## Calculated band gap and maximum zone-centre phonon frequency without LO shift of crystals that contain oxygen

With LDA in SIESTA 5.4.2, the band gap and maximum zone-centre phonon frequency without LO shift were calculated for 16 crystals that contain oxygen. The table collects the results. Usually, LDA underestimates band gaps relative to measured ones.

```
crystal           structure  band gap (eV)  max. phonon at Γ, no LO shift (cm⁻¹)
Ca2ZrPbO6            P4/mmm            2.0                                   842
BaRuO3     cubic perovskite            0.0                                   571
W2MoO9                 Cmmm            0.2                                  1002
NaBiO3                  R3c            0.5                                   604
WC3O8                    C2            0.0                                  1286
ZrSO                 P4/nmm            0.5                                   585
Au2SeO2              I4/mmm            0.0                                   402
Na2O           antifluorite            2.1                                   304
YAlO3                  R-3c            5.1                                   790
IrRuO4                 Cmmm            0.0                                   763
SnSiO4                 P321            2.1                                  1173
ZnCdSn2O4            P4/mmm            0.0                                   290
SrCd3O4               Pm-3m            0.0                                   474
SiPbO3     cubic perovskite            1.7                                   581
LiNbO2             P6_3/mmc            1.6                                   721
ReW2O9                 Cmmm            0.0                                  1007
```

No clear connection between maximum zone-centre phonon frequency without LO shift and band gap can be seen in these data. The highest maximum zone-centre phonon frequency without LO shift in the table belongs to WC3O8, at 1286 cm⁻¹, and the lowest to ZnCdSn2O4, at 290 cm⁻¹. For the crystals that contain tungsten, 3 in number, the mean maximum zone-centre phonon frequency without LO shift is 1098 cm⁻¹. The rest come to 623 cm⁻¹.